## Table of effective electron mass and minimum direct gap for crystals that contain oxygen

Here we look at 6 crystals that contain oxygen. Their effective electron mass and minimum direct gap were calculated in SIESTA 5.4.2 with PBEsol, and the table below shows the results. Before these calculations, all structures were relaxed with a different method, PBE. The column with the mean atomic mass is derived from the formula and does not come from the calculations.

| crystal | structure | mean atomic mass (u) | electron mass (mₑ) | minimum direct gap (eV) |
|---|---|---|---|---|
| ZrHf3O8 | I-42m | 63 | 0.83 | 4.38 |
| TaSbO4 | Cmmm | 61 | 0.43 | 1.00 |
| ScIn3Cu4O8 | C2/m | 48 | 0.48 | 0.67 |
| SrLiLaZr3O9 | P3m1 | 43 | 1.06 | 3.32 |
| KScZr2O6 | Amm2 | 36 | 1.57 | 3.63 |
| TiO2 | Pnma | 27 | 2.17 | 3.09 |

There is a general tendency in the table for the effective electron mass to decrease as the mean atomic mass increases. You can see an exception in ZrHf3O8 and TaSbO4: ZrHf3O8 has the higher mean atomic mass of the two, 63 u compared with 61 u, and still its effective electron mass (0.83 mₑ) is larger than that of TaSbO4 (0.43 mₑ). Of all the crystals here, TiO2 has the largest effective electron mass (2.17 mₑ), while TaSbO4 has the smallest (0.43 mₑ).